Using r2SCAN in VASP, we obtained the minimum direct gaps of 9 crystals that contain oxygen. The table shows them. We used structures relaxed with PBE. Unlike the other columns, the mean atomic mass needs no calculation. The formula gives it.

| crystal | structure | minimum direct gap (eV) | mean atomic mass (u) |
|---|---|---|---|
| Ba2TeO | P3m1 | 1.605 | 105 |
| LaYTa2O8 | P2 | 4.627 | 60 |
| Sr2TiPbO6 | P4/mmm | 1.091 | 53 |
| KAg2AsO4 | I-42m | 1.360 | 49 |
| LaY5O9 | Cm | 4.484 | 48 |
| AlGaWO6 | P-42_1m | 1.784 | 42 |
| Mg2HfTiO6 | Pmm2 | 3.550 | 37 |
| MgZn2O3 | P3m1 | 1.696 | 34 |
| Li2TiMoO6 | Pmm2 | 2.099 | 25 |

We find no clear link between minimum direct gap and mean atomic mass in these crystals.